### Crystals of space group R-3m: elastic constant C33, formation energy and elastic constant C12

Listed here are 9 crystals of space group R-3m, each with its elastic constant C33, formation energy and elastic constant C12 as calculated in the unnamed plane-wave code at the PBEsol level.

| crystal | C33 (GPa) | formation energy (eV/atom) | C12 (GPa) |
|---|---|---|---|
| Rb4PdPt | 19.1 | 0.178 | 8.6 |
| GePb4 | 50.2 | 0.324 | 24.4 |
| Y4Se3 | 112.5 | −1.586 | 32.2 |
| Cd2SeS | 117.6 | −0.510 | 55.0 |
| Si4Ge | 184.5 | 0.009 | 50.0 |
| GaIn3Cd2O8 | 219.8 | −1.543 | 120.5 |
| CaZnO2 | 244.0 | −2.152 | 121.2 |
| V2AlC | 329.1 | −0.491 | 84.5 |
| MoGeO2 | 408.9 | −1.323 | 113.3 |

Sorting the table by formation energy shows the elastic constant C12 mostly falling, so crystals with a higher formation energy usually have a lower elastic constant C12. One exception to this is V2AlC, which has a higher formation energy than Y4Se3 (−0.491 eV/atom against −1.586 eV/atom), yet its elastic constant C12 of 84.5 GPa is higher than the 32.2 GPa of Y4Se3. The highest formation energy in the table belongs to GePb4 (0.324 eV/atom), and the lowest to CaZnO2 (−2.152 eV/atom).